**Point defects in crystals that contain arsenic: defect formation energy, maximum gap near the Fermi level and outward shift of the neighbours**

Each row of the table belongs to one of 7 point defects in crystals that contain arsenic and gives defect formation energy, maximum gap near the Fermi level and outward shift of the neighbours, calculated with PBE in GPAW.

```
crystal   crystal structure                                            defect  defect formation energy (eV)  max. gap near the Fermi level (eV)  mean outward shift of neighbours (Å)
Ga4SbAs3              P-43m                      Sb vacancy, cell of 31 atoms                         2.741                                0.33                                -0.321
AlAs               wurtzite                      As vacancy, cell of 35 atoms                         3.812                                0.73                                -0.250
BAs                wurtzite                B-on-As antisite, cell of 36 atoms                         2.374                                0.97                                -0.248
Li3As                 Fm-3m       Li vacancy (next to 8 Li), cell of 63 atoms                         0.674                                1.18                                -0.183
Al2AsP                  R3m                P-on-As antisite, cell of 64 atoms                        -0.327                                1.42                                -0.065
Al8As5P3                 Cm  As-on-P antisite (site 2 of 3), cell of 32 atoms                         0.274                                1.40                                 0.058
GaAlAs2                 R3m               As-on-Ga antisite, cell of 28 atoms                         1.887                                0.63                                 0.124
```

As a rule, a higher defect formation energy goes with a smaller maximum gap near the Fermi level in this table. The As vacancy in AlAs runs against this: its defect formation energy is higher than that of the Sb vacancy in Ga4SbAs3 (3.812 eV against 2.741 eV), yet its maximum gap near the Fermi level, 0.73 eV, is larger than the 0.33 eV of the Sb vacancy in Ga4SbAs3. Defect energies are given for neutral defects, with atoms exchanged with the pure elements.